## Films with (100) faces: electron affinity, band gap and ionisation energy

The table below holds calculated values of electron affinity, band gap and ionisation energy for 13 films with (100) faces. All of them come from LDA runs in GPAW. We take the crystal structures from an earlier relaxation with r2SCAN.

<table>
<tr><th>crystal</th><th>crystal structure</th><th>film</th><th>electron affinity (eV)</th><th>band gap (eV)</th><th>ionisation energy (eV)</th></tr>
<tr><td>Mg2SeS(100)</td><td>Pmmn</td><td>7.5 Å</td><td>4.1</td><td>1.4</td><td>5.5</td></tr>
<tr><td>HfSnO4(100)</td><td>Cmmm</td><td>13.5 Å</td><td>6.3</td><td>1.4</td><td>7.8</td></tr>
<tr><td>Zn2AgBO4(100)</td><td>I-42m</td><td>9.5 Å</td><td>6.0</td><td>0.7</td><td>6.7</td></tr>
<tr><td>Si4SnC(100)</td><td>Imm2</td><td>3.6 Å</td><td>4.0</td><td>1.0</td><td>5.1</td></tr>
<tr><td>AlIn2As3(100)</td><td>I-4m2</td><td>4.2 Å</td><td>3.9</td><td>1.5</td><td>5.4</td></tr>
<tr><td>InI(100)</td><td>Cmcm</td><td>4.7 Å</td><td>3.4</td><td>2.1</td><td>5.5</td></tr>
<tr><td>AlGa2N3(100)</td><td>Cmc2_1</td><td>14.2 Å</td><td>3.9</td><td>2.4</td><td>6.2</td></tr>
<tr><td>TlS(100)</td><td>I4/mcm</td><td>3.8 Å</td><td>4.5</td><td>1.0</td><td>5.5</td></tr>
<tr><td>GaTlSe2(100)</td><td>I4/mcm</td><td>8.0 Å</td><td>5.3</td><td>0.8</td><td>6.0</td></tr>
<tr><td>Si2Sn(100)</td><td>I-4m2</td><td>8.2 Å, H-capped</td><td>3.9</td><td>0.7</td><td>4.6</td></tr>
<tr><td>CdHg4S5(100)</td><td>Imm2</td><td>4.2 Å</td><td>4.4</td><td>1.4</td><td>5.8</td></tr>
<tr><td>InCl(100)</td><td>Cmcm</td><td>8.6 Å</td><td>3.8</td><td>1.7</td><td>5.5</td></tr>
<tr><td>GeO2(100)</td><td>rutile</td><td>4.4 Å</td><td>6.3</td><td>2.6</td><td>8.9</td></tr>
</table>

Of the crystals, 3 contain oxygen. Their mean electron affinity is 6.2 eV, compared with 4.1 eV for the rest. Crystals with a larger electron affinity mostly have a higher ionisation energy as well. TlS(100) and AlGa2N3(100) go against this tendency: TlS(100) has the larger electron affinity (4.5 eV against 3.9 eV), yet its ionisation energy is lower (5.5 eV against 6.2 eV).